## Computed minimum optical phonon frequency, band gap and volume per atom of crystals of space group R3

We consider 12 crystals of space group R3. Their minimum optical phonon frequency, band gap and volume per atom were computed in the unnamed plane-wave code at the PBEsol level and are listed below.

| crystal | min. optical phonon at Γ (cm⁻¹) | band gap (eV) | volume per atom (Å³) |
|---|---|---|---|
| Ni3TeO6 | 160.12 | 0.203 | 10.21 |
| Ni3SeO6 | 153.39 | 0.000 | 9.58 |
| AlGa5N6 | 143.24 | 2.233 | 11.22 |
| ScIn3O6 | 130.72 | 2.141 | 12.45 |
| Cu2GeSnO6 | 127.26 | 0.000 | 10.31 |
| GdGa3O6 | 124.25 | 2.672 | 10.73 |
| Cd2SiGeO6 | 112.09 | 2.046 | 10.84 |
| Al4NiPt3 | 99.17 | 0.000 | 13.90 |
| HfTiZn2O6 | 98.66 | 3.074 | 10.79 |
| Sr2CaGa3Si3H3 | 98.16 | 0.205 | 17.54 |
| LiTa2AgO6 | 65.36 | 2.269 | 11.41 |
| In7As6P | 54.78 | 0.000 | 27.78 |

On the whole, the minimum optical phonon frequency is lower where the volume per atom is larger. This is a tendency, not a law. ScIn3O6 is an exception. Its volume per atom is larger than that of HfTiZn2O6 (12.45 Å³ against 10.79 Å³). Yet its minimum optical phonon frequency, 130.72 cm⁻¹, is higher than that of HfTiZn2O6, 98.66 cm⁻¹. The crystals AlGa5N6 and LiTa2AgO6 have almost equal volume per atom (11.22 Å³ and 11.41 Å³). Yet their minimum optical phonon frequency is clearly different (143.24 cm⁻¹ and 65.36 cm⁻¹).

With PBEsol, calculated band gaps tend to fall below measured values.